The following table reports the Young's modulus, transverse speed of sound and elastic constant C44 of 6 crystals that contain sulfur. All values were computed at the MS2 level with GPAW.

| crystal | structure | Young's modulus (GPa) | transverse speed of sound (km/s) | C44 (GPa) |
|---|---|---|---|---|
| CsLi3S2 | P-3m1 | 10 | 1.476 | 5 |
| LiAgS | half-Heusler | 47 | 1.944 | 16 |
| PbS | rock salt | 81 | 2.054 | 19 |
| LaS | rock salt | 108 | 2.729 | 23 |
| CeS | rock salt | 130 | 2.835 | 26 |
| GeS | rock salt | 124 | 3.400 | 35 |

Ordered by transverse speed of sound, the crystals appear in exactly the same sequence as when ordered by elastic constant C44. Of all entries, GeS shows the highest transverse speed of sound, 3.400 km/s, and CsLi3S2 the lowest, 1.476 km/s.